The table below lists the shear modulus, density and lattice parameter a of 12 crystals of space group Pmmm that contain sulfur, as calculated with PET-OMAD-S in UPET.

| crystal | shear modulus (GPa) | density (g/cm³) | a (Å) |
|---|---|---|---|
| Cd8Te7S | 22 | 7.257 | 4.184 |
| Sn3Pb3Te5S | 22 | 7.330 | 4.434 |
| Ge4Se3S | 33 | 5.560 | 3.889 |
| Mg2Sn2TeSe2S | 29 | 5.206 | 4.050 |
| Sn8Te7S | 22 | 6.473 | 4.394 |
| Pt3GeS4 | 19 | 8.471 | 3.434 |
| Pt3SnS4 | 24 | 8.566 | 3.445 |
| SnPb3Se2S2 | 24 | 7.513 | 4.222 |
| Ge8Te7S | 31 | 6.280 | 4.127 |
| Pb4Se3S | 23 | 8.206 | 4.277 |
| Pb8Te7S | 21 | 8.241 | 4.508 |
| Pt3PbS4 | 12 | 9.121 | 3.463 |

The shear moduli range from 12 GPa for Pt3PbS4 to 33 GPa for Ge4Se3S. When the crystals are compared in pairs, the one with the higher shear modulus usually has the lower density.

This does not hold for Pt3SnS4 compared with Cd8Te7S. With a higher shear modulus, 24 GPa versus 22 GPa, Pt3SnS4 nonetheless has a higher density, 8.566 g/cm³ versus 7.257 g/cm³. In Pt3GeS4 19 GPa, Pt3SnS4 24 GPa, Pt3PbS4 12 GPa, where one element is exchanged for successive members of the same group, the shear modulus follows no consistent direction.